**Calculated maximum atomic spin moment and degree of spin polarisation near the Fermi level of crystals that contain chromium**

This page collects calculated maximum atomic spin moment and degree of spin polarisation near the Fermi level for 8 crystals that contain chromium. The calculations were carried out in GPAW at the revPBE level. All structures had been relaxed beforehand, with PBEsol.

| crystal | structure | max. spin moment of an atom (μB) | degree of spin polarisation (%) |
|---|---|---|---|
| TiCrCN | R3m | 1.819 | 43.3 |
| CrN | rock salt | 2.091 | 66.4 |
| CrCdTe2 | R3m | 3.413 | 100.0 |
| NbCr2AlSe6 | R3 | 2.551 | 76.6 |
| MnCrO4 | Cmmm | 2.442 | 72.9 |
| CrCdSe2 | R3m | 3.381 | 100.0 |
| MgCrPBr | Pmm2 | 3.334 | 100.0 |
| Ta2CrC3 | Immm | 2.038 | 11.9 |

In general, the degree of spin polarisation near the Fermi level is higher where the maximum atomic spin moment is larger. Ta2CrC3 and TiCrCN go against this. Although the maximum atomic spin moment of Ta2CrC3 (2.038 μB) is larger than that of TiCrCN (1.819 μB), a lower degree of spin polarisation near the Fermi level is obtained for Ta2CrC3: 11.9 % against 43.3 %.